For 12 crystals of four elements, the electronic permittivity and maximum zone-centre phonon frequency without LO shift were calculated with PBEsol in VASP 6.6.1. The values are given below.

| crystal | structure | electronic relative permittivity | max. phonon at Γ, no LO shift (cm⁻¹) |
|---|---|---|---|
| Li2TaNbO6 | P4/mmm | 5.721 | 909.8 |
| KLiNb2O6 | R3 | 5.283 | 904.5 |
| Al2CuAgO4 | P-6m2 | 5.831 | 809.0 |
| Rb2NbSbO6 | Fm-3m | 5.166 | 797.8 |
| K3Mo2IO7 | P6_3/mmc | 3.147 | 945.4 |
| Sc2GaInN4 | Pmm2 | 9.299 | 626.6 |
| K3NaSe2O8 | P-3m1 | 2.568 | 898.2 |
| Rb2TaNbO6 | P4/mmm | 6.297 | 765.1 |
| YAl2InN4 | P2/m | 7.998 | 641.9 |
| ScAlInN3 | C2/m | 8.151 | 661.1 |
| SiGeSn2O8 | P2/m | 4.334 | 837.4 |
| KLaZr2O6 | Fm-3m | 5.113 | 857.5 |

Where the maximum zone-centre phonon frequency without LO shift is higher, the electronic permittivity is mostly lower. An exception is Li2TaNbO6: its maximum zone-centre phonon frequency without LO shift is higher than that of SiGeSn2O8 (909.8 cm⁻¹ against 837.4 cm⁻¹), yet its electronic permittivity is higher (5.721 against 4.334). KLiNb2O6 and KLaZr2O6 likewise depart from the tendency. The maximum zone-centre phonon frequency without LO shift of KLiNb2O6 is higher (904.5 cm⁻¹ against 857.5 cm⁻¹), but its electronic permittivity, at 5.283, is higher than the 5.113 of KLaZr2O6.